# Debye temperature, elastic constant C11 and minimum optical phonon frequency of crystals of three elements

We calculated the Debye temperature, elastic constant C11 and minimum optical phonon frequency of 13 crystals of three elements with r2SCAN. The runs were done in the unnamed code. The table shows the results.

| crystal | structure | elastic Debye temperature (K) | C11 (GPa) | min. optical phonon at Γ (cm⁻¹) |
|---|---|---|---|---|
| Ti3NbN4 | Pm-3m | 890 | 691 | 194.9 |
| Si3SnC4 | P-43m | 864 | 350 | 228.0 |
| ZrNb3N4 | P-6m2 | 728 | 584 | 115.5 |
| HfGeO4 | P-42_1m | 586 | 303 | 94.0 |
| ZrW3C4 | R-3m | 563 | 569 | -73.2 |
| WSiGe | I4mm | 538 | 395 | 184.9 |
| ZrNbN | P3m1 | 515 | 381 | 136.1 |
| ZrCdO3 | R3c | 473 | 304 | 90.7 |
| TiWGe2 | P4mm | 399 | 260 | 119.1 |
| GeSn2C | P-4m2 | 327 | 143 | 77.9 |
| Nb2CuRu | P4/mmm | 306 | 264 | 92.4 |
| Lu2Ga8Cu | P4/mmm | 276 | 133 | 61.5 |
| RuWGe2 | Heusler | 229 | 323 | 37.9 |

The largest value of the Debye temperature is 890 K, for Ti3NbN4. The smallest is 229 K, for RuWGe2. Crystals with a higher elastic constant C11 mostly have a higher Debye temperature. Compare RuWGe2 and TiWGe2. RuWGe2 has a higher elastic constant C11, 323 GPa against 260 GPa. Yet its Debye temperature is lower, 229 K against 399 K.

The phonon table uses negative values for imaginary frequencies. Such a frequency shows that the structure would not stay in this form.